Calculations with PET-MAD-S 1.6 in UPET 0.3.1 provide the Debye temperature, volume per atom and shear modulus of the 8 crystals that contain bismuth gathered in the table below.

| crystal | structure | elastic Debye temperature (K) | volume per atom (Å³) | shear modulus (GPa) |
|---|---|---|---|---|
| Zr5Bi4 | P6_3/mcm | 230 | 23.9 | 39.59 |
| Al2GaBiAs2 | I-4m2 | 288 | 25.8 | 34.36 |
| Sr2Ag2BiAs | P-6m2 | 219 | 27.5 | 27.12 |
| Ba2Ag2BiSb | P-6m2 | 202 | 32.5 | 26.82 |
| Ga6Bi5Sb | Cm | 198 | 31.6 | 24.93 |
| RbZnBi | P4/nmm | 144 | 33.1 | 11.81 |
| Cs2AgBiSb2 | P-4m2 | 110 | 39.9 | 7.25 |
| Bi2SeSI2 | Pmc2_1 | 102 | 33.9 | 6.28 |

Among these crystals the shear modulus is highest for Zr5Bi4, at 39.59 GPa, and lowest for Bi2SeSI2, at 6.28 GPa. Comparing the shear modulus with the Debye temperature, one finds that the two mostly rise together, a higher shear modulus going with a higher Debye temperature in most of the table. A departure from this tendency is seen for Zr5Bi4 and Al2GaBiAs2. Of the two, Zr5Bi4 has the higher shear modulus, 39.59 GPa compared with 34.36 GPa, whereas its Debye temperature, 230 K, is lower than the 288 K of Al2GaBiAs2.